The formation energy, density and mean nearest-neighbour distance given below for 9 crystals of four elements were obtained from PBE calculations performed with VASP. The mean atomic mass requires no calculation, being determined by the composition of each crystal.

```
crystal,structure,formation energy (eV/atom),density (g/cm³),mean atomic mass (u),mean nearest-neighbour distance (Å)
ZrHfMo4N6,P3m1,-0.695,9.508,61.5,2.20
GaCuSn2O6,R3,-1.362,6.531,46.7,2.03
BaFe2SnO6,P4/mmm,-1.472,6.495,46.4,2.09
Zr3Ti3CrN7,Cm,-1.502,6.273,40.5,2.14
GaIn3Te2Se2,F222,-0.316,5.643,103.4,2.92
BaTiInSi2,Cmmm,-0.178,5.025,71.2,2.73
AlIn5As4P2,Cm,-0.267,4.859,80.2,2.57
ZrSi5SnC5,P3,0.294,4.445,34.2,2.01
Cs5RbBr2O2,I4/mmm,-1.297,3.929,94.2,3.13
```

Across the table, the mean nearest-neighbour distance is largest for Cs5RbBr2O2 (3.13 Å) and smallest for ZrSi5SnC5 (2.01 Å). In most cases, a crystal whose mean nearest-neighbour distance is larger also has a mean atomic mass that is higher. Zr3Ti3CrN7 and GaCuSn2O6 depart from this trend: Zr3Ti3CrN7 has the larger mean nearest-neighbour distance (2.14 Å against 2.03 Å), yet its mean atomic mass is lower (40.5 u against 46.7 u).